Calculated density of states near the Fermi level, degree of spin polarisation near the Fermi level and maximum atomic spin moment of crystals of space group I4/mmm

Calculations with revPBE in FLEUR MaX-R8.1 supply the density of states near the Fermi level, degree of spin polarisation near the Fermi level and maximum atomic spin moment of the 9 crystals of space group I4/mmm shown below. All structures used here were first relaxed with PBE.

```
crystal	DOS within 0.2 eV of the Fermi level (states/eV per atom)	degree of spin polarisation (%)	max. spin moment of an atom (μB)
MnCo2Ni	1.39	40	3.0
CoCu2	0.80	61	1.7
MnSi2	0.28	73	1.0
Co4Cu3Ag	0.95	69	1.8
CoNi2Cu2	1.30	72	1.8
InCo2Ni	1.32	74	1.5
AlCo2Ni	1.20	71	1.4
Co2NiPt	1.09	71	1.9
Fe2CoNi2	0.65	53	2.9
```

Taken as a whole, the table shows a smaller maximum atomic spin moment for crystals whose degree of spin polarisation near the Fermi level is higher. An exception is found in Co2NiPt and CoCu2. The degree of spin polarisation near the Fermi level of Co2NiPt is higher (71 % against 61 %), but its maximum atomic spin moment, at 1.9 μB, is larger than that of CoCu2, at 1.7 μB. The highest degree of spin polarisation near the Fermi level in the table belongs to InCo2Ni (74 %). The lowest is that of MnCo2Ni (40 %).